# Calculated bulk modulus and maximum zone-centre phonon frequency without LO shift of crystals of three elements

This table holds calculated bulk modulus and maximum zone-centre phonon frequency without LO shift for 9 crystals of three elements. The method was SevenNet-l3i5, run in SevenNet.

```
crystal     structure  bulk modulus (GPa)  max. phonon at Γ, no LO shift (cm⁻¹)
MnWB8            P2/m                 244                                933.49
AgIrRu2          C2/m                 220                                200.86
ScTaO4           Cmmm                 194                                788.96
BeCu3O4          P3m1                 152                                668.61
HfNiGe   half-Heusler                 136                                194.46
LuScF6           P2/m                  95                                481.02
YNbO4            Imm2                  95                                853.76
VWO5               Cc                  93                                948.24
CdPtPb         P4/nmm                  72                                116.57
```

In bulk modulus, MnWB8 leads the table with 244 GPa. CdPtPb comes last with 72 GPa. Sorting by the bulk modulus does not sort the maximum zone-centre phonon frequency without LO shift in any clear way.